Values: shear modulus, transverse speed of sound, mean nearest-neighbour distance and elastic constant C12 of 15 crystals that contain scandium, obtained from PET-OMat-S calculations run in UPET 0.3.1.

| crystal | shear modulus (GPa) | transverse speed of sound (km/s) | mean nearest-neighbour distance (Å) | C12 (GPa) |
|---|---|---|---|---|
| LiScCoH5 (P4/nmm) | 34.98 | 3.471 | 1.72 | 49 |
| ScGa2N3 (P3m1) | 68.65 | 3.737 | 1.99 | 92 |
| Sc2AlBiO6 (R3) | 65.88 | 3.390 | 2.02 | 135 |
| ScGaBi2O6 (R3) | 43.54 | 2.356 | 2.08 | 108 |
| ScAl2InN4 (P4/mmm) | 136.86 | 5.093 | 2.16 | 51 |
| YSc2Al2N5 (R3m) | 118.41 | 5.068 | 2.19 | 127 |
| Y2Sc2InN5 (R3m) | 105.66 | 4.292 | 2.34 | 98 |
| Sc3PbC (Pm-3m) | 76.32 | 3.512 | 2.47 | 39 |
| ScNi2 (cubic Laves) | 64.89 | 3.139 | 2.58 | 111 |
| ScAlAs2 (P4/mmm) | 42.59 | 3.049 | 2.70 | 61 |
| ScInNi2 (Heusler) | 47.94 | 2.534 | 2.72 | 104 |
| ScPt3 (Cu3Au type) | 82.05 | 2.243 | 2.83 | 159 |
| Lu3Sc5S (P-62m) | 28.80 | 2.193 | 2.96 | 37 |
| MgScTlAg (F-43m) | 26.47 | 1.874 | 3.01 | 52 |
| Lu3Sc5Se (P-62m) | 29.72 | 2.197 | 3.04 | 34 |

Broadly, transverse speed of sound and shear modulus rise together, so a higher transverse speed of sound usually means a higher shear modulus. Compare LiScCoH5 and ScPt3: the transverse speed of sound is 3.471 km/s against 2.243 km/s, so higher for LiScCoH5, but the shear modulus of LiScCoH5, 34.98 GPa, is lower than the 82.05 GPa of ScPt3. The highest transverse speed of sound belongs to ScAl2InN4 (5.093 km/s), the lowest to MgScTlAg (1.874 km/s).